# Surface energy, ionisation energy, electron affinity and band gap of films with (11-20) faces

The table below lists the surface energy, ionisation energy, electron affinity and band gap of 11 films with (11-20) faces, all calculated with PBEsol in the unnamed plane-wave code.

| crystal | crystal structure | film | surface energy (J/m²) | ionisation energy (eV) | electron affinity (eV) | band gap (eV) |
|---|---|---|---|---|---|---|
| CdCN2(11-20) | R-3m | 12.3 Å | 0.483 | 5.0 | 2.77 | 2.179 |
| Mg2ZnO3(11-20) | P-3m1 | 6.0 Å | 1.978 | 4.8 | 3.47 | 1.353 |
| MgZnO2(11-20) | R3m | 4.8 Å | 1.253 | 5.5 | 3.49 | 2.038 |
| Mg2Zn3TeSe4(11-20) | R3m | 6.2 Å | 0.385 | 5.7 | 3.59 | 2.141 |
| Ga3As2P(11-20) | P3m1 | 3.9 Å | 0.592 | 5.3 | 3.74 | 1.600 |
| CsCd4As3(11-20) | R-3m | 9.0 Å | 0.378 | 4.0 | 3.78 | 0.201 |
| ZnTe(11-20) | P6_422 | 5.0 Å | 0.408 | 4.8 | 3.81 | 1.023 |
| In3AsPN(11-20) | P3m1 | 4.0 Å | 0.397 | 5.4 | 3.84 | 1.561 |
| GeSnTe2(11-20) | R3m | 4.3 Å | 0.268 | 4.4 | 3.94 | 0.482 |
| SrCdSnH2(11-20) | P3m1 | 11.9 Å | 0.607 | 4.3 | 3.95 | 0.319 |
| GaInAs2(11-20) | R3m | 12.5 Å | 0.559 | 4.9 | 4.16 | 0.726 |

Looking at band gap alone, CdCN2(11-20) leads with 2.179 eV, and CsCd4As3(11-20) trails with 0.201 eV. Where the band gap is larger, the ionisation energy is mostly higher too. The tendency has exceptions, among them CdCN2(11-20) and MgZnO2(11-20). Although the band gap of CdCN2(11-20) is larger, at 2.179 eV against 2.038 eV, its ionisation energy is lower: 5.0 eV against 5.5 eV. Split the table in two. The 3 crystals that contain magnesium average 1.844 eV in band gap, the remainder 1.011 eV.